### Computed maximum gap near the Fermi level, defect formation energy and outward shift of the neighbours of selected point defects in crystals that contain tin

For 16 point defects in crystals that contain tin, the maximum gap near the Fermi level, defect formation energy and outward shift of the neighbours were calculated in the unnamed code with PBEsol. The results are tabulated here.

```
crystal       crystal structure                                                              defect  max. gap near the Fermi level (eV)  defect formation energy (eV)  mean outward shift of neighbours (Å)
Ba2TiSnO6                  Amm2                                        Sn vacancy, cell of 39 atoms                                2.55                          10.6                                  0.12
Sr4SnO6                    R-3c                          Sr vacancy (6-fold site), cell of 43 atoms                                3.08                           7.2                                  0.10
SiGe3Sn2N8                  R3m                          Sn vacancy (6-fold site), cell of 27 atoms                                0.63                           6.9                                  0.02
MgZnSn2O6                    R3                                        Zn vacancy, cell of 39 atoms                                2.16                           6.4                                  0.15
Ba2ZrSnO6                 Fm-3m                                 Sn-on-Zr antisite, cell of 40 atoms                                2.94                           5.6                                 -0.01
CdSiSnO5                   C2/c                                        Cd vacancy, cell of 47 atoms                                2.48                           5.6                                  0.10
PtSnSe4                       –                                 Pt vacancy, sheet, cell of 35 atoms                                0.64                           4.3                                  0.05
Si2Ge3SnN8                   Pm                   Sn-on-Si antisite (site 2 of 2), cell of 42 atoms                                2.10                           3.7                                  0.24
MgSnO2                   P2_1/m                                        Sn vacancy, cell of 31 atoms                                1.47                           3.6                                  0.22
Sn3PbO4                       –                                 Pb vacancy, sheet, cell of 31 atoms                                1.92                           2.5                                  0.05
Mg2SnPbSe4                 Pmm2                          Se vacancy (site 2 of 4), cell of 31 atoms                                0.29                           2.3                                 -0.07
ZrPtSn2Se4S4                  –  Sn-on-Se antisite (next to 2 Sn and 1 Zr), sheet, cell of 36 atoms                                0.39                           1.7                                  0.21
SiSnSe2S2                    C2  S vacancy, +3% biaxial strain in the (001) plane, cell of 29 atoms                                1.51                           1.6                                 -0.21
Sn2SeS3                       –                                 Se vacancy, sheet, cell of 35 atoms                                0.63                           1.4                                  0.09
Sn3N4                      P31c                           N vacancy (site 2 of 4), cell of 27 atoms                                0.93                           1.2                                 -0.11
PtSnTeSe2S                    –                          Sn-on-Te antisite, sheet, cell of 36 atoms                                0.61                           0.9                                  0.09
```

Range of the defect formation energy: from 0.9 eV for the Sn-on-Te antisite in PtSnTeSe2S to 10.6 eV for the Sn vacancy in Ba2TiSnO6. Where the maximum gap near the Fermi level is larger, the defect formation energy is usually higher too. Compare the Pb vacancy in Sn3PbO4 and the Sn vacancy in SiGe3Sn2N8: maximum gap near the Fermi level 1.92 eV against 0.63 eV, defect formation energy 2.5 eV against 6.9 eV. Despite the larger maximum gap near the Fermi level, the Pb vacancy in Sn3PbO4 has the lower defect formation energy.

Neutral defects only. The reference for exchanged atoms is the pure elements.